The table listed the minimum optical phonon frequency, density of states near the Fermi level and elastic constant C11 of 11 crystals that contain carbon, calculated with r2SCAN in VASP.

```
crystal          min. optical phonon at Γ (cm⁻¹)  DOS within 0.2 eV of the Fermi level (states/eV per atom)  C11 (GPa)
MoC (WC type)                             509.28                                                        0.2     645.41
Zr2CN (P4/mmm)                            212.72                                                        0.2     489.80
TaVC2 (P4/mmm)                            202.61                                                        0.5     623.64
ZrNbCN (P4/mmm)                           197.06                                                        0.4     539.13
ZrHfC2 (P4/mmm)                           179.09                                                        0.1     481.76
HfV3C4 (Pm-3m)                            171.44                                                        0.5     593.90
ZrV3C4 (Pm-3m)                            165.24                                                        0.5     565.59
HfTaC2 (P4/mmm)                           159.88                                                        0.3     579.56
Si7C (P-4m2)                              126.13                                                        0.0     215.80
HfWC (P3m1)                               118.03                                                        0.2     441.45
Lu3TlC (Pm-3m)                             78.88                                                        0.1     215.77
```

The crystals with the higher density of states near the Fermi level generally also had the higher elastic constant C11. Not every crystal followed this tendency. ZrV3C4, with a density of states near the Fermi level of 0.5 states/eV per atom, had a higher density of states near the Fermi level than MoC (0.2 states/eV per atom), yet its elastic constant C11 of 565.59 GPa was lower than the 645.41 GPa of MoC. Averaged over the 3 crystals that contain vanadium, the elastic constant C11 was 594.38 GPa, and over the rest 451.08 GPa.